Calculated lattice thermal conductivity at 300 K, band gap and volume per atom of crystals of two elements

Using VASP 6.6.1 at the r2SCAN+D3(BJ) level, I obtained the lattice thermal conductivity at 300 K, band gap and volume per atom for 20 crystals of two elements, as tabulated below.

\begin{tabular}{lrrrr}
\hline
crystal & structure & lattice thermal conductivity at 300 K (W/(m K)) & band gap (eV) & volume per atom (Å³) \\
\hline
NiO2 & CdI2 type & 254 & 1.2 & 9.709 \\
PdO2 & CdI2 type & 208 & 1.1 & 11.229 \\
PtO2 & CdI2 type & 287 & 1.6 & 11.501 \\
BS & P-3m1 & 153 & 2.3 & 13.782 \\
BeS & P-3m1 & 68 & 4.0 & 15.585 \\
BSe & P-3m1 & 76 & 2.1 & 16.219 \\
WS2 & P6\_3/mmc & 133 & 1.1 & 17.963 \\
BTe & P-3m1 & 45 & 1.8 & 21.049 \\
SbP5 & Cm & 13 & 0.4 & 21.464 \\
HfS2 & CdI2 type & 14 & 1.4 & 22.180 \\
HfS2 & R-3m & 13 & 1.3 & 22.671 \\
ZrS2 & CdI2 type & 13 & 1.2 & 22.697 \\
SnS2 & CdI2 type & 11 & 1.8 & 22.916 \\
BeTe & R-3m & 21 & 2.2 & 23.415 \\
BeTe & P-3m1 & 21 & 2.2 & 23.439 \\
AlSe & P-6m2 & 24 & 1.5 & 24.859 \\
ZnTe & R-3m & 5 & 1.2 & 27.800 \\
InSe & R3m & 9 & 0.8 & 29.530 \\
MgTe & R-3m & 7 & 2.5 & 32.799 \\
InTe & P-6m2 & 5 & 0.7 & 35.946 \\
\hline
\end{tabular}

Across the table, the volume per atom and the lattice thermal conductivity at 300 K broadly move in opposite directions. An exception: AlSe has a larger volume per atom than SbP5 (24.859 Å³ against 21.464 Å³), yet its lattice thermal conductivity at 300 K of 24 W/(m K) is higher than the 13 W/(m K) of SbP5. BeTe (P-3m1) is a further exception: its volume per atom is larger than that of HfS2 (R-3m) (23.439 Å³ against 22.671 Å³), yet its lattice thermal conductivity at 300 K is higher than that of HfS2 (R-3m) (21 W/(m K) against 13 W/(m K)). Along the series NiO2 254 W/(m K), PdO2 208 W/(m K), PtO2 287 W/(m K), the lattice thermal conductivity at 300 K does not change in one direction throughout.